**Crystals of space group I-42m: density and lattice parameter a**

What follows is a table of density and lattice parameter a for 14 crystals of space group I-42m, computed with GFN1-xTB in tblite. The column for mean atomic mass doesn't depend on the calculations at all, only on the formula.

```
crystal    density (g/cm³)  mean atomic mass (u)   a (Å)
Zr3HfS8                4.7                    59  6.2618
Si2GeSn5               5.1                    90  6.1725
In4SbAsP2              5.2                    90  6.1226
In8As7P                5.5                    92  6.0687
HfNb3S8                5.3                    59  6.0458
Ge7Pb                  5.7                    89  5.9397
Ge7Sn                  5.2                    78  5.8644
Ga4SbAsP2              4.6                    67  5.8008
Ga4As3P                4.7                    67  5.7374
Al2GaInP4              3.3                    45  5.6741
Al3InP4                2.9                    40  5.6542
Al4SbAsP2              3.4                    46  5.6288
Ga4As3N                5.2                    65  5.5126
InB3P4                 3.7                    34  4.9617
```

Of all entries, Zr3HfS8 shows the largest lattice parameter a, 6.2618 Å, and InB3P4 the smallest, 4.9617 Å. Crystals with a larger lattice parameter a mostly have a higher mean atomic mass as well, though not in every case. Zr3HfS8 goes against this: its lattice parameter a is larger than that of Ge7Pb (6.2618 Å against 5.9397 Å), yet its mean atomic mass is lower, 59 u against 89 u. Keep in mind that some of these crystals exist only on paper, and calculations of this kind cannot tell whether each one can be made.